**Reading a table of density of states near the Fermi level and work function for films with (001) faces**

We calculated the density of states near the Fermi level and work function of 8 films with (001) faces with LDA, running the calculations in SIESTA. The table gathers the results. The geometry of each crystal comes from an earlier relaxation with PBE, a separate method.

| crystal | crystal structure | film | DOS within 0.2 eV of the Fermi level (states/eV per atom) | work function (eV) |
|---|---|---|---|---|
| Fe(001) | bcc | 9.9 Å | 1.207 | 3.82 |
| ZrC(001) | rock salt | 9.4 Å | 0.156 | 4.06 |
| Al6Co(001) | Immm | 9.8 Å | 0.316 | 4.08 |
| TiSe(001) | Pnma | 6.3 Å | 0.970 | 4.23 |
| Ni3Bi4(001) | C2/m | 11.1 Å | 0.591 | 4.23 |
| TaNbW2(001) | C2/c | 4.6 Å | 1.307 | 4.47 |
| Ni2Ge(001) | Pnma | 14.5 Å | 0.552 | 4.57 |
| TaTeS(001) | F-43m | 16.0 Å | 0.501 | 4.84 |

The highest density of states near the Fermi level belongs to TaNbW2(001) (1.307 states/eV per atom), the lowest to ZrC(001) (0.156 states/eV per atom). Knowing the work function of a crystal in this table tells you little about its density of states near the Fermi level.